**Ionisation energy, electron affinity and minimum direct gap of films that contain selenium**

The table lists the ionisation energy, electron affinity and minimum direct gap of 11 films that contain selenium, calculated with r2SCAN+D3(BJ) in VASP 6.6.1. The calculations start from structures already relaxed with PBE.

| crystal | crystal structure | film | ionisation energy (eV) | electron affinity (eV) | minimum direct gap (eV) |
|---|---|---|---|---|---|
| Mg2SeS(11-20) | P3m1 | 6.2 Å | 6.38 | 2.8 | 3.5 |
| MgCd4Se5(11-20) | R3m | 6.5 Å | 5.99 | 4.0 | 2.0 |
| GeSe2(110) | I-42d | 12.9 Å | 6.40 | 4.7 | 1.7 |
| CdHgTeSe(11-20) | – | 9 Å, Te at the surface | 5.63 | 4.2 | 1.5 |
| CdHg4Se5(100) | I-4m2 | 4.4 Å | 5.70 | 4.2 | 1.5 |
| Bi2Sb2Te3Se3(010) | Cm | 8.4 Å | 5.41 | 4.1 | 1.4 |
| CdHgSeS(11-20) | – | 9 Å, S at the surface | 5.96 | 4.5 | 1.4 |
| HgCdSe2(11-20) | – | 9 Å, Se at the surface | 5.93 | 4.6 | 1.3 |
| In2SeS2(100) | C2 | 4.9 Å | 6.28 | 5.2 | 1.3 |
| BiSb3Te5Se(010) | Cm | 6.4 Å | 4.95 | 4.7 | 0.3 |
| Ge5Se4O6(0001) | – | 10 Å, Se at the surface | 5.58 | 5.4 | 0.2 |

The table shows a tendency for the electron affinity to decrease as the minimum direct gap increases. GeSe2(110) and Bi2Sb2Te3Se3(010) go against this tendency: GeSe2(110) has the larger minimum direct gap (1.7 eV against 1.4 eV), yet its electron affinity is larger (4.7 eV against 4.1 eV). Ge5Se4O6(0001) shows the smallest minimum direct gap, 0.2 eV, and Mg2SeS(11-20) the largest, 3.5 eV.